The table below collects the effective hole mass, band gap and effective electron mass of 7 sheets that contain sulfur, all of which were calculated with PBE+D3(BJ) in GPAW.

```
crystal             form  hole mass (mₑ)  band gap (eV)  electron mass (mₑ)
PtS2            4 layers             9.2           0.38                 0.4
Hf2SnSe3S3  single layer             0.2           0.43                 0.4
Al6Te3Se2S  single layer             1.9           1.21                 0.4
HfS3            2 layers             0.5           1.03                 0.4
ZrS2            3 layers             0.3           0.96                 0.5
ZrHf2TiS8       2 layers             0.2           0.57                 0.5
VReTeS3     single layer             2.3           0.88                 0.6
```

In this table, the band gap and the effective hole mass do not appear to be related in any clear way. Within this set, Al6Te3Se2S has the largest band gap, at 1.21 eV, whereas PtS2 has the smallest band gap, at 0.38 eV.